Results for crystals of two elements: volume per atom, extinction coefficient at 589 nm and band gap

The table below lists the volume per atom, extinction coefficient at 589 nm and band gap of 7 crystals of two elements, which I calculated with r2SCAN in VASP 6.6.1.

\begin{tabular}{lrrr}
\hline
crystal & volume per atom (Å³) & extinction coefficient at 589 nm & band gap (eV) \\
\hline
HgSe (P6\_3/mmc) & 29.45 & 1.0 & 0.00 \\
MgSe (rock salt) & 20.39 & 0.0 & 2.45 \\
TaAg3 (P4/mmm) & 17.71 & 3.6 & 0.00 \\
TaAg (CsCl type) & 17.62 & 3.1 & 0.00 \\
Nb5Si3 (P6\_3/mcm) & 16.19 & 3.5 & 0.00 \\
RuSi2 (P4/mmm) & 14.30 & 1.2 & 0.00 \\
Mg2C3 (Pnnm) & 12.48 & 0.0 & 1.97 \\
\hline
\end{tabular}

There was a general tendency for a larger band gap to go with a lower extinction coefficient at 589 nm.